## Values of density and volume per atom across crystals that contain cobalt

Below are calculated density and volume per atom for 8 crystals that contain cobalt. The method throughout is optB88-vdW, and the code is SIESTA 5.4.2. The mean atomic mass is not a calculated result. It follows directly from the formula.

```
crystal              mean atomic mass (u)  density (g/cm³)  volume per atom (Å³)
CoAg2Au (Pmm2)                      117.9            12.10                  16.2
CdCoSe2 (P-4m2)                      82.3             5.66                  24.2
SrCo2Ge2 (I4/mmm)                    70.1             6.57                  17.7
Ca2CoAg (P4/mmm)                     61.7             4.72                  21.7
TiCoCu2 (P4mm)                       58.5             7.72                  12.6
MnCo2Ni (P4/mmm)                     57.9             8.91                  10.8
Co2GeP (P-6m2)                       55.4             7.08                  13.0
V2Co (antifluorite)                  53.6             6.28                  14.2
```

- The highest density belongs to CoAg2Au, with 12.10 g/cm³, and the lowest density to Ca2CoAg, with 4.72 g/cm³.
- On the whole, the density goes down as the volume per atom goes up. Expect some exceptions.
- Take CoAg2Au (volume per atom 16.2 Å³, density 12.10 g/cm³) and TiCoCu2 (volume per atom 12.6 Å³, density 7.72 g/cm³). The first has the larger volume per atom, but its density is higher, which goes against the trend.
- It may look odd that CoAg2Au is denser than TiCoCu2 while taking up more volume per atom. The explanation is the mean atomic mass: 117.9 u for CoAg2Au against 58.5 u for TiCoCu2. Since density is mean atomic mass over volume per atom, the heavier atoms more than make up for the extra room.